Point defects in crystals that contain selenium: maximum gap near the Fermi level and maximum atomic spin moment

We calculated the maximum gap near the Fermi level and maximum atomic spin moment of 15 point defects in crystals that contain selenium with r2SCAN, using VASP, and collect the values below.

\begin{tabular}{lrrrr}
\hline
crystal & crystal structure & defect & max. gap near the Fermi level (eV) & max. spin moment of an atom (μB) \\
\hline
Bi2SeO2 & I4/mmm & 10\% Ru & 0.53 & 0.982 \\
Al2CuAsSe2 & I-4m2 & Bi-doped, cell of 30 atoms & 0.54 & 0.226 \\
GaCuSe2 & I-42d & 25\% Hf & 0.73 & 0.430 \\
MgSe & rock salt & Ge-doped, cell of 54 atoms & 0.79 & 0.568 \\
RbLiSe & P4/nmm & Pt-doped, cell of 24 atoms & 0.79 & 0.560 \\
PbSe & rock salt & 3.7\% Hf & 0.90 & 0.000 \\
NaCrSe2 & R-3m & Te-doped, cell of 28 atoms & 0.90 & 3.195 \\
NaInSe2 & R-3m & Pb-doped, cell of 28 atoms & 1.05 & 0.139 \\
CuBSe2 & I-42d & 5\% Bi & 1.11 & 0.237 \\
ZrSeS2 & – & V-doped, sheet, cell of 32 atoms & 1.18 & 1.334 \\
MnCdSe2 & Cm & Mn-on-Cd antisite, cell of 32 atoms & 1.39 & 4.400 \\
Al2CdSe4 & I-4 & Bi-doped, cell of 35 atoms & 1.58 & 0.321 \\
Mg3Te2Se & I-4m2 & 16.7\% Mn & 2.39 & 4.411 \\
CaSeO4 & I4\_1/a & F-doped, cell of 24 atoms & 2.80 & 0.227 \\
K3NaSe2O8 & P-3m1 & Nb-doped, cell of 42 atoms & 4.43 & 0.462 \\
\hline
\end{tabular}

The maximum atomic spin moment and the maximum gap near the Fermi level show no clear relation in this table. The 3 crystals that contain oxygen have a mean maximum gap near the Fermi level of 2.59 eV, the others one of 1.11 eV. Of all entries, Nb-doped K3NaSe2O8 has the largest maximum gap near the Fermi level, 4.43 eV, and Bi2SeO2 with 10% Ru the smallest, 0.53 eV.